This page collects calculated elastic constant C44, mean nearest-neighbour distance and elastic constant C33 for 6 crystals of space group R-3m that contain cadmium. The calculations used PBEsol in VASP. Note on the mass column: these values come from the formulas, not from the calculations.

```
crystal   C44 (GPa)  mean atomic mass (u)  mean nearest-neighbour distance (Å)  C33 (GPa)
CdPb3Te4       24.4                   156                                3.142      65.40
CdPb3Se4       32.3                   131                                2.967      80.57
Cd             17.9                   112                                3.007     106.53
CdPb3S4        35.7                   108                                2.864      92.89
CdSnSe2        29.1                    97                                2.871      82.54
BaCdF4         30.3                    54                                2.390     121.09
```

The elastic constant C44 ranges from 17.9 GPa for Cd to 35.7 GPa for CdPb3S4. Crystals with a higher elastic constant C44 mostly have a smaller mean nearest-neighbour distance. Compare CdPb3Te4 (elastic constant C44 24.4 GPa, mean nearest-neighbour distance 3.142 Å) with Cd (elastic constant C44 17.9 GPa, mean nearest-neighbour distance 3.007 Å). Here the crystal with the higher elastic constant C44 has the larger mean nearest-neighbour distance.